Data set on crystals that contain copper: Poisson's ratio, elastic constant C33 and elastic constant C44

This section reports the Poisson's ratio, elastic constant C33 and elastic constant C44 of 11 crystals that contain copper. The values were calculated with the unnamed code, using r2SCAN.

```
crystal     structure  Poisson's ratio  C33 (GPa)  C44 (GPa)
Al5CuRuW       P4/mmm           0.2340      293.6      117.4
InCuTe2         I-42d           0.3060       66.9       29.9
ZnCu2GeSe4      I-42m           0.3072       92.8       41.9
Ta2AlCu        P4/mmm           0.3175      242.5      123.0
AlCu             R-3m           0.3231      288.1       53.4
InCuSe2         P-4m2           0.3326       80.0       32.2
NiCu2Pt        I4/mmm           0.3714      249.0       87.4
NbCu2Ir        P4/mmm           0.3930      215.0       72.4
CuAg2Sn         I-4m2           0.4046      112.0       33.5
Cu4W             I4/m           0.4138      270.8       68.2
Cu2PtW         P4/mmm           0.4231      204.3       39.6
```

Of the crystals listed, Al5CuRuW has the highest elastic constant C33, 293.6 GPa, and InCuTe2 has the lowest elastic constant C33, 66.9 GPa. In general, the elastic constant C44 is higher where the elastic constant C33 is higher. This does not hold for AlCu compared with Ta2AlCu. With a higher elastic constant C33, 288.1 GPa versus 242.5 GPa, AlCu nonetheless has a lower elastic constant C44, 53.4 GPa versus 123.0 GPa. Separating the 3 crystals that contain aluminium from the others gives mean elastic constants C33 of 274.7 GPa and 161.3 GPa, respectively.